The table gives minimum optical phonon frequency and elastic constant C13 for 10 crystals of space group P4/mmm, calculated with PET-OMat-S in UPET.

| crystal | min. optical phonon at Γ (cm⁻¹) | C13 (GPa) |
|---|---|---|
| La2NiSiO6 | −170.54 | 112.62 |
| Hg4Te2SeS | −45.39 | 36.62 |
| BaPd2Bi2 | 11.85 | 43.01 |
| SrGaCO2 | 31.25 | 68.01 |
| MnFe5Co2Pt2 | 51.39 | 177.27 |
| NiAuSi4 | 56.96 | 109.82 |
| ScInCo6N2 | 95.19 | 112.79 |
| Ti3NbN4 | 122.50 | 141.76 |
| RuMo | 132.12 | 223.49 |
| Mn6SiGe | 161.45 | 116.58 |

The tendency is for the minimum optical phonon frequency to be higher in crystals whose elastic constant C13 is higher. La2NiSiO6 goes against this. Its elastic constant C13 is higher than that of BaPd2Bi2 (112.62 GPa against 43.01 GPa), yet its minimum optical phonon frequency is lower (−170.54 cm⁻¹ against 11.85 cm⁻¹). Of the crystals listed, Mn6SiGe has the highest minimum optical phonon frequency (161.45 cm⁻¹). The lowest belongs to La2NiSiO6 (−170.54 cm⁻¹). A negative frequency here stands for an imaginary mode. Its presence means the structure is unstable as given. Not all of these crystals need be possible to make. Some of them exist only on paper, and calculations like these cannot tell which.